**Table of minimum direct gap, ionisation energy and electron affinity, films that contain chlorine**

This table covers 6 films that contain chlorine. The columns give minimum direct gap, ionisation energy and electron affinity, calculated with HSE06 in VASP. Before these calculations, the structures had been relaxed with r2SCAN.

| crystal | crystal structure | film | minimum direct gap (eV) | ionisation energy (eV) | electron affinity (eV) |
|---|---|---|---|---|---|
| Cs2TeCl6(111) | Fm-3m | 18.1 Å | 3.634 | 6.7 | 3.10 |
| CuCl(110) | zinc blende | 7.5 Å | 3.313 | 6.5 | 3.18 |
| CsCl(110) | CsCl type | 11.2 Å | 5.403 | 6.3 | 0.92 |
| MgCdAsCl(11-20) | P3m1 | 4.4 Å | 2.329 | 5.9 | 3.71 |
| Li5NCl2(11-20) | R-3m | 7.2 Å | 2.548 | 4.1 | 1.61 |
| SrCaPCl(110) | P4/mmm | 15.2 Å | 1.384 | 3.7 | 2.31 |

A higher ionisation energy mostly goes with a larger minimum direct gap. Cs2TeCl6(111) and CsCl(110) break the trend. The ionisation energy is higher for Cs2TeCl6(111) (6.7 eV) than for CsCl(110) (6.3 eV). The minimum direct gap is smaller for Cs2TeCl6(111) (3.634 eV) than for CsCl(110) (5.403 eV). The minimum direct gap is largest for CsCl(110) (5.403 eV) and smallest for SrCaPCl(110) (1.384 eV).